### Calculated lattice parameter b and lattice parameter c of crystals of space group Pmma that contain fluorine

Calculated lattice parameter b and lattice parameter c are given below for 8 crystals of space group Pmma that contain fluorine. All values were obtained with PBE+U using VASP 6.6.1.

| crystal | b (Å) | c (Å) |
|---|---|---|
| RbCrIn2F10 | 7.763 | 6.74 |
| KCr2InF10 | 7.661 | 6.44 |
| RbSc2VF10 | 7.599 | 6.73 |
| RbMn2InF10 | 7.525 | 6.82 |
| KScV2F10 | 7.492 | 6.49 |
| CsScMn2F10 | 7.450 | 6.98 |
| RbInNi2F10 | 7.383 | 6.52 |
| RbScCo2F10 | 7.325 | 6.65 |

The lattice parameter b shows no obvious dependence on the lattice parameter c across the table. The lattice parameter b is largest for RbCrIn2F10, at 7.763 Å, and smallest for RbScCo2F10, at 7.325 Å.